**A survey of elastic constant C13, elastic constant C11 and transverse speed of sound in crystals that contain yttrium**

Using the unnamed code with PBEsol, the elastic constant C13, elastic constant C11 and transverse speed of sound were calculated for 9 crystals that contain yttrium, and the results are gathered in the table.

| crystal | structure | C13 (GPa) | C11 (GPa) | transverse speed of sound (km/s) |
|---|---|---|---|---|
| YB2 | P6/mmm | 87.31 | 381.6 | 5.6 |
| LaYGa2O6 | P4/mmm | 120.27 | 345.9 | 4.0 |
| YGaO3 | R32 | 122.58 | 290.5 | 3.3 |
| Y2O3 | P-3m1 | 101.29 | 258.9 | 3.0 |
| YIr5 | P6/mmm | 168.38 | 388.8 | 2.6 |
| YAgS2 | P-42_1m | 51.17 | 112.6 | 2.5 |
| YBi2ClO4 | P4/mmm | 32.02 | 177.4 | 2.3 |
| Y3Sc2InSb6 | P3m1 | 52.69 | 104.0 | 2.1 |
| Y4InAgHg2 | R-3m | 44.76 | 116.2 | 1.8 |

The transverse speed of sound and the elastic constant C11 tend to rise together, with a higher transverse speed of sound generally accompanied by a higher elastic constant C11. LaYGa2O6 does not fit this tendency: its transverse speed of sound is higher than that of YIr5 (4.0 km/s against 2.6 km/s), yet its elastic constant C11 is lower (345.9 GPa against 388.8 GPa).